Crystals that contain selenium: formation energy and mean nearest-neighbour distance

Using SIESTA and AM05, we calculated the formation energy and mean nearest-neighbour distance of 8 crystals that contain selenium, and the table that follows lists them for each crystal.

| crystal | structure | formation energy (eV/atom) | mean nearest-neighbour distance (Å) |
|---|---|---|---|
| Pt2SeO | P4/mmm | 0.533 | 2.4514 |
| AuSbSe2 | P3m1 | 0.192 | 2.6190 |
| AgSbSe2 | P3m1 | 0.013 | 2.6173 |
| InSbSe2 | P3m1 | -0.108 | 2.7522 |
| Hg4SeS3 | P-43m | -0.249 | 2.5930 |
| Hg2SeS | P-4m2 | -0.350 | 2.6105 |
| Sn2SeS | R-3m | -0.465 | 2.9310 |
| Mg3CdSe2S2 | Cmm2 | -1.125 | 2.5174 |

Of all the crystals here, Sn2SeS has the largest mean nearest-neighbour distance (2.9310 Å), while Pt2SeO has the smallest (2.4514 Å). If you compare the formation energy with the mean nearest-neighbour distance, you will not find a consistent pattern in this table.